Computed volume per atom and formation energy for crystals of space group Amm2 that contain oxygen

The table lists the calculated volume per atom and formation energy of 12 crystals of space group Amm2 that contain oxygen. All values were obtained with rev-vdW-DF2 in VASP 6.6.1.

| crystal | volume per atom (Å³) | formation energy (eV/atom) |
|---|---|---|
| Te3Se4O5 | 23.3 | -0.29 |
| W3S4O5 | 20.9 | -1.25 |
| MgSn3O4 | 17.8 | -1.70 |
| TaSn2SbO6 | 16.5 | -1.87 |
| VSn2SbO6 | 16.0 | -1.71 |
| KInH2O2 | 15.2 | -1.09 |
| CrTeO6 | 13.4 | -1.19 |
| ReMoO6 | 12.5 | -1.82 |
| PbTiO3 | 12.5 | -2.55 |
| MgCuO2 | 10.4 | -1.64 |
| CrNiO4 | 10.3 | -1.28 |
| ZnNiO4 | 9.4 | -0.66 |

For the crystals in the table, the formation energy gives no clear indication of the volume per atom. The volume per atom ranges from 9.4 Å³ for ZnNiO4 to 23.3 Å³ for Te3Se4O5.

No conclusion about the synthesis of all of these crystals can be drawn from calculations of this type, and some of them have been described only on paper.